### Crystals of space group P-4m2 and their calculated minimum direct gap, mean nearest-neighbour distance and formation energy

This table gives the minimum direct gap, mean nearest-neighbour distance and formation energy of 12 crystals of space group P-4m2 as calculated with PBE+D3(BJ) in CP2K 2026.2. The mean atomic mass in the table is not a calculated result but follows directly from the formula.

```
crystal  minimum direct gap (eV)  mean atomic mass (u)  mean nearest-neighbour distance (Å)  formation energy (eV/atom)
ZnPbTe2                    1.249                131.94                               2.7945                       −0.18
Ga2PN                      0.492                 46.11                               2.1362                       −0.29
Ga4As3P                    0.631                 66.83                               2.4328                       −0.34
GaAlAs2                    1.028                 61.64                               2.4575                       −0.36
B2PN                       0.536                 16.65                               1.7295                       −0.39
Cd2TeSe                    0.458                107.85                               2.7177                       −0.52
MgZnTe2                    1.594                 86.22                               2.6957                       −0.57
Cd6SeS5                    0.929                 76.14                               2.5551                       −0.71
Zn2SeS                     1.560                 60.45                               2.3745                       −0.75
MgHgS2                     1.085                 72.25                               2.4854                       −0.83
CdHgCl4                    1.840                 75.80                               2.5415                       −0.93
CaHgCl4                    1.730                 63.74                               2.6457                       −1.59
```

In most pairs of crystals, the one with the higher mean atomic mass also has the larger mean nearest-neighbour distance. MgHgS2 and CaHgCl4 go against this tendency: MgHgS2 has the higher mean atomic mass (72.25 u against 63.74 u), yet its mean nearest-neighbour distance is smaller, 2.4854 Å against 2.6457 Å. No crystal here exceeds ZnPbTe2 in mean nearest-neighbour distance, which reaches 2.7945 Å, and none falls below B2PN, which comes to 1.7295 Å.